For 6 crystals of three elements, the table gives degree of spin polarisation near the Fermi level, density of states near the Fermi level and maximum atomic spin moment as calculated with PBE in FLEUR.

<table>
<tr><th>crystal</th><th>degree of spin polarisation (%)</th><th>DOS within 0.2 eV of the Fermi level (states/eV per atom)</th><th>max. spin moment of an atom (μB)</th></tr>
<tr><td>Gd2AgGe2 (P4/mbm)</td><td>16</td><td>0.5</td><td>7.00</td></tr>
<tr><td>Mn3Co2O5 (R-3m)</td><td>25</td><td>0.9</td><td>4.08</td></tr>
<tr><td>HfCoSi (half-Heusler)</td><td>30</td><td>1.4</td><td>0.44</td></tr>
<tr><td>MnFePd2 (I-4m2)</td><td>46</td><td>0.7</td><td>3.67</td></tr>
<tr><td>NdFeO3 (cubic perovskite)</td><td>58</td><td>1.6</td><td>3.19</td></tr>
<tr><td>CeAsS (P4/nmm)</td><td>82</td><td>1.8</td><td>0.63</td></tr>
</table>

Density of states near the Fermi level and degree of spin polarisation near the Fermi level tend to rise together, with a higher density of states near the Fermi level mostly paired with a higher degree of spin polarisation near the Fermi level. One exception is Mn3Co2O5. Its density of states near the Fermi level is higher than that of MnFePd2, 0.9 states/eV per atom against 0.7 states/eV per atom, but its degree of spin polarisation near the Fermi level is lower, 25 % against 46 %.